This table covers Debye temperature and volume per atom for 7 crystals of three elements. The numbers come from calculations. They were run in VASP 6.6.1 with r2SCAN+D3(BJ). The mean atomic mass is not a calculated result. It follows from the formula.

| crystal | mean atomic mass (u) | elastic Debye temperature (K) | volume per atom (Å³) |
|---|---|---|---|
| Cd2TeS (P-4m2) | 96.1 | 178.2 | 29.6 |
| CdHgS2 (P-4m2) | 94.3 | 179.0 | 25.4 |
| CdSnAs2 (I-42d) | 95.2 | 233.7 | 27.9 |
| CdSnAs2 (R-3m) | 95.2 | 251.4 | 22.4 |
| Mg2SeS (P-4m2) | 39.9 | 306.5 | 23.9 |
| Al4Sb3P (P-43m) | 63.0 | 337.4 | 26.6 |
| Si2SnC (I-42d) | 46.7 | 536.3 | 16.8 |

The top value of the Debye temperature belongs to Si2SnC: 536.3 K. The bottom value belongs to Cd2TeS: 178.2 K. The Debye temperature tends to go against the mean atomic mass. Crystals whose mean atomic mass is higher mostly have a Debye temperature that is lower. An exception is CdSnAs2 (R-3m) compared with CdHgS2. Its mean atomic mass is higher: 95.2 u versus 94.3 u. Its Debye temperature is higher: 251.4 K versus 179.0 K. Consider the crystals that contain cadmium. There are 4 of them. On average their Debye temperature is 210.6 K, against 393.4 K for the others.